Listed here are 9 films with (11-20) faces together with their density of states near the Fermi level and work function. The calculations used vdW-DF-C09 as implemented in SIESTA. Geometries come from a prior relaxation with PBEsol.

```
crystal,crystal structure,film,DOS within 0.2 eV of the Fermi level (states/eV per atom),work function (eV)
LiCdO2(11-20),R-3m,4.8 Å,0.829,5.28
MoP(11-20),WC type,6.4 Å,0.756,4.59
CoCu2Ag(11-20),P-6m2,7.8 Å,0.732,4.29
Hf4Al2CN(11-20),P-3m1,8.0 Å,0.605,2.91
CaMgSi(11-20),P-6m2,9.1 Å,0.598,3.31
CoNiSi4(11-20),R-3m,5.7 Å,0.572,4.88
ZrHfN2(11-20),P-6m2,6.3 Å,0.564,3.31
HfMoN2(11-20),P-6m2,4.5 Å,0.548,3.47
ZnSiBiAs(11-20),R3m,6.2 Å,0.473,4.72
```

- At the top of the range in density of states near the Fermi level stands LiCdO2(11-20) with 0.829 states/eV per atom. At the bottom stands ZnSiBiAs(11-20) with 0.473 states/eV per atom.
- No clear trend links density of states near the Fermi level to work function in this set.
- The density of states near the Fermi level barely separates CoNiSi4(11-20) (0.572 states/eV per atom) from ZrHfN2(11-20) (0.564 states/eV per atom), whereas the work function does: 4.88 eV against 3.31 eV.
- The mean density of states near the Fermi level is 0.548 states/eV per atom among the 3 crystals that contain silicon and 0.672 states/eV per atom among the others.